### Calculated mean nearest-neighbour distance, density of states near the Fermi level and work function for films with (0001) faces that contain tantalum

The mean nearest-neighbour distance, density of states near the Fermi level and work function of 13 films with (0001) faces that contain tantalum were computed in GPAW at the PBEsol level and are listed here.

```
crystal           crystal structure                     film  mean nearest-neighbour distance (Å)  DOS within 0.2 eV of the Fermi level (states/eV per atom)  work function (eV)
TaWSi4(0001)                      –   9 Å, Ta at the surface                                 2.53                                                       0.68                 3.9
TiTa(0001)                        –   9 Å, Ta at the surface                                 2.86                                                       1.75                 5.0
TaAlGe(0001)                      –   9 Å, Al at the surface                                 2.64                                                       0.63                 4.2
TiTa2(0001)                   P-3m1                    8.5 Å                                 2.66                                                       1.67                 3.7
TaGeAs(0001)                      –   9 Å, As at the surface                                 2.64                                                       0.42                 4.5
Ta5Ge6As4(0001)                   –  11 Å, As at the surface                                 2.64                                                       0.32                 4.4
TaAlSi(0001)                      –   9 Å, Al at the surface                                 2.60                                                       0.55                 4.2
Ta3Nb2Mo10(0001)                  –  14 Å, Nb at the surface                                 2.65                                                       0.65                 3.6
TaCo3(0001)                    R-3m                   10.3 Å                                 2.47                                                       1.53                 5.2
Ti11Ta2(0001)                     –  12 Å, Ta at the surface                                 2.62                                                       1.08                 3.5
HfTaSi4(0001)                     –   9 Å, Hf at the surface                                 2.60                                                       0.60                 3.6
TaGe2(0001)                       –   9 Å, Ta at the surface                                 2.61                                                       0.68                 4.4
TaW2Mo4(0001)                     –  13 Å, Ta at the surface                                 2.63                                                       0.79                 3.7
```

The highest density of states near the Fermi level in the table belongs to TiTa(0001), at 1.75 states/eV per atom, and the lowest to Ta5Ge6As4(0001), at 0.32 states/eV per atom. In this table, the mean nearest-neighbour distance and the density of states near the Fermi level show no clear relation. Split by whether they contain titanium, the crystals differ in mean density of states near the Fermi level: 1.50 states/eV per atom for those 3, 0.69 states/eV per atom for the others. The mean nearest-neighbour distance barely differs between TiTa2(0001) (2.66 Å) and Ta3Nb2Mo10(0001) (2.65 Å), while the density of states near the Fermi level does: 1.67 states/eV per atom against 0.65 states/eV per atom.